### Point defects in crystals that contain silicon: calculated distance to the site's neighbours and change in volume per atom

The table that follows reports the distance to the site's neighbours and change in volume per atom of 10 point defects in crystals that contain silicon, each calculated with GFN1-xTB in tblite.

| crystal | crystal structure | defect | mean distance to neighbours (Å) | change in volume (%) |
|---|---|---|---|---|
| Si2Ge5Sn | R3m | 12.5% Sb | 2.83 | −1.386 |
| SiGe5 | R3 | In-doped, cell of 24 atoms | 2.70 | 0.526 |
| Si3Sn | C2/m | 25% Ga | 2.64 | −4.309 |
| SiGe5Sn2 | P3m1 | 5% Ga | 2.56 | −0.434 |
| SiGe6 | C2/m | 16.7% Ga | 2.54 | 0.491 |
| SiGe3 | Cm | 3.7% Ga | 2.53 | 0.420 |
| Si7Sn | I-42m | As-doped, cell of 32 atoms | 2.53 | −1.416 |
| SiGe | Imm2 | N-doped, −1% biaxial strain in the (001) plane, cell of 32 atoms | 2.25 | −4.877 |
| Si5Sn | P-3m1 | B-doped, cell of 36 atoms | 2.21 | −3.070 |
| Si5SnC6 | P3m1 | Al-doped, cell of 36 atoms | 2.06 | 0.702 |

The change in volume per atom ranges from −4.877 % for N-doped SiGe up to 0.702 % for Al-doped Si5SnC6. The data give no clear sign that the change in volume per atom depends on the distance to the site's neighbours in this set.